**Computed mean nearest-neighbour distance, band gap and formation energy of crystals that contain sodium**

For 6 crystals that contain sodium, we calculated the mean nearest-neighbour distance, band gap and formation energy with r2SCAN, using VASP. The results are given below.

| crystal | structure | mean nearest-neighbour distance (Å) | band gap (eV) | formation energy (eV/atom) |
|---|---|---|---|---|
| Na4ZnAsP | R3m | 2.633 | 1.2 | −0.534 |
| Na4Li8HgPb3 | Pm-3m | 2.949 | 0.0 | −0.319 |
| Na3YBr6 | Fm-3m | 3.000 | 3.8 | −1.901 |
| NaCoO2 | R-3m | 2.027 | 1.7 | −1.628 |
| NaZnAs | half-Heusler | 2.708 | 0.4 | −0.408 |
| Na2InPb | F-43m | 3.281 | 0.0 | −0.187 |

Crystals with a larger band gap tend to have a lower formation energy.